Computed maximum gap near the Fermi level, change in volume per atom and distance to the site's neighbours for a set of point defects in crystals that contain tin

We report the maximum gap near the Fermi level, change in volume per atom and distance to the site's neighbours of 6 point defects in crystals that contain tin. Every value results from a calculation with GFN1-xTB in tblite.

| crystal | crystal structure | defect | max. gap near the Fermi level (eV) | change in volume (%) | mean distance to neighbours (Å) |
|---|---|---|---|---|---|
| Si5SnC6 | P31m | P-doped, cell of 36 atoms | 2.5 | 3.426 | 2.2263 |
| Si7SnC8 | Pm | 6.25% N | 2.1 | -0.506 | 1.9496 |
| Si3SnC4 | P3m1 | Ga-doped, +1.5% biaxial strain in the (0001) plane, cell of 32 atoms | 2.0 | 0.009 | 2.0473 |
| Si4SnC5 | Cm | Ge-doped, cell of 30 atoms | 1.9 | 0.569 | 1.9952 |
| Si4Ge5Sn | Cm | B-doped, cell of 30 atoms | 0.3 | -2.827 | 2.2101 |
| Si3Ge6Sn | Cm | P-doped, cell of 30 atoms | 0.2 | -0.780 | 2.4299 |

A larger change in volume per atom mostly goes with a larger maximum gap near the Fermi level in this set. One exception is Ge-doped Si4SnC5: its change in volume per atom is larger than that of Si7SnC8 with 6.25% N (0.569 % against -0.506 %), yet its maximum gap near the Fermi level is smaller (1.9 eV against 2.1 eV). The table spans maximum gap near the Fermi level values between 0.2 eV, for P-doped Si3Ge6Sn, and 2.5 eV, for P-doped Si5SnC6.